## Calculated electron affinity, minimum direct gap and ionisation energy of films with (100) faces

Below are 13 films with (100) faces, each with its electron affinity, minimum direct gap and ionisation energy as calculated with SCAN in VASP 6.6.1. The crystal structures come from a prior relaxation with PBE.

```
crystal,crystal structure,film,electron affinity (eV),minimum direct gap (eV),ionisation energy (eV)
CsLiBr2(100),P4/nmm,15.7 Å,1.35,4.938,6.3
CsCSN(100),–,"8 Å, S at the surface",1.03,4.697,5.7
Cs2TeC2SN2(100),–,"8 Å, Te at the surface",1.27,4.093,5.4
CaMgH4(100),P2_1/m,17.3 Å,3.22,3.320,6.2
LiBeAs(100),P4/nmm,7.5 Å,2.69,1.928,4.3
AlB2N3(100),I-4m2,8.2 Å,3.80,1.867,5.7
GaPSe4(100),I-4,12.0 Å,4.53,1.690,6.1
SiGe2(100),I-4m2,"8.0 Å, H-capped",3.29,1.442,4.7
Sn2SeS(100),Pmn2_1,8.2 Å,4.12,1.208,5.3
SnPbSe2(100),P4/nmm,6.5 Å,4.08,1.055,4.7
Si2Sn(100),C2/m,"12.3 Å, H-capped",3.80,0.828,4.6
Sc2GeTe4(100),I-4m2,8.9 Å,4.20,0.657,4.9
SiGe2Sn(100),C2/m,"20.5 Å, H-capped",4.24,0.190,4.4
```

- Where the electron affinity is larger, the minimum direct gap is mostly smaller.
- The tendency does not hold between GaPSe4(100) and Si2Sn(100): the electron affinity is 4.53 eV for GaPSe4(100) and 3.80 eV for Si2Sn(100), but the minimum direct gap is 1.690 eV for GaPSe4(100) and 0.828 eV for Si2Sn(100), so GaPSe4(100) has the larger minimum direct gap.
- Of all entries, GaPSe4(100) reaches the largest electron affinity (4.53 eV), while CsCSN(100) shows the smallest (1.03 eV).
- Among the 3 crystals that contain caesium, the mean electron affinity is 1.22 eV, against 3.80 eV for all other entries.